# Results: maximum atomic spin moment and gap between filled and empty levels for point defects in crystals that contain bismuth

This table holds the maximum atomic spin moment and gap between filled and empty levels of 7 point defects in crystals that contain bismuth, calculated with r2SCAN+D3(BJ) in VASP 6.6.1.

| crystal | crystal structure | defect | max. spin moment of an atom (μB) | gap between filled and empty levels (eV) |
|---|---|---|---|---|
| NaBiAsBr | R3m | Br vacancy, cell of 27 atoms | 0.076 | 0.000 |
| BiSbTeSe2 | R3m | 25% Ti | 0.847 | 0.000 |
| BiSBr | Pnma | Cd-doped, cell of 24 atoms | 0.379 | 0.346 |
| InBi3Se6 | Cm | Si-doped, cell of 30 atoms | 0.220 | 0.329 |
| Hg3Bi2S2Cl8 | C2/m | 16.7% Pb | 0.192 | 0.281 |
| BiSCl | Pnma | 12.5% Sb | 0.199 | 0.416 |
| Bi2Te3 | R-3m | Mn-doped, cell of 35 atoms | 4.190 | 0.000 |

In this set, knowing the maximum atomic spin moment of a crystal tells me little about its gap between filled and empty levels. Mean gap between filled and empty levels: 0.348 eV for the 3 crystals that contain sulfur, 0.082 eV for the others.